### Calculated elastic constant C33 and density of crystals of space group I-4 that contain phosphorus

This section reports the elastic constant C33 and density of 10 crystals of space group I-4 that contain phosphorus. The values were calculated with tblite, using GFN1-xTB.

```
crystal    C33 (GPa)  density (g/cm³)
Al4GaAsP4        102             2.89
Al5AsP4          102             2.59
Al5SbP4           98             2.89
Al4As2PN          98             3.37
Al4GaP5           97             2.55
Al4SbAsP2         97             3.44
Ga5As4P           87             4.76
In5AsP4           86             4.78
In5SbP4           83             4.90
In4As2PN          75             5.61
```

- The densities range from 2.55 g/cm³ for Al4GaP5 to 5.61 g/cm³ for In4As2PN.
- The densities roughly run against the elastic constants C33, with the lower densities found mostly among the crystals of higher elastic constant C33.
- This does not hold for Al4GaAsP4 compared with Al4GaP5. With a higher elastic constant C33, 102 GPa versus 97 GPa, Al4GaAsP4 nonetheless has a higher density, 2.89 g/cm³ versus 2.55 g/cm³.
- The mean density is 2.96 g/cm³ among the 6 crystals that contain aluminium and 5.01 g/cm³ among those that do not.